**Maximum atomic spin moments computed for a set of crystals of three elements**

The maximum atomic spin moments given here for 7 crystals of three elements are results of WC calculations run in Quantum ESPRESSO. The geometries used here come from an earlier relaxation with PBE. The mean atomic mass follows from the chemical formula alone.

| crystal | max. spin moment of an atom (μB) | mean atomic mass (u) |
|---|---|---|
| MnAuSb (I-4m2) | 4.2 | 125 |
| FeCo2Pt2 (I4/mmm) | 2.8 | 113 |
| TaVSe4 (Cmmm) | 1.5 | 91 |
| LaMn2Ge2 (I4/mmm) | 2.2 | 79 |
| VWO4 (Pc) | 1.3 | 50 |
| FeCoB2 (Pmn2_1) | 1.2 | 34 |
| VAsO4 (Cmcm) | 1.5 | 32 |

In general, the maximum atomic spin moment is larger where the mean atomic mass is higher. Compared with VAsO4, VWO4 goes against the tendency. Its mean atomic mass is higher (50 u against 32 u), but its maximum atomic spin moment is smaller (1.3 μB against 1.5 μB). The mean maximum atomic spin moment is 1.4 μB for the 3 crystals that contain vanadium and 2.6 μB for the others.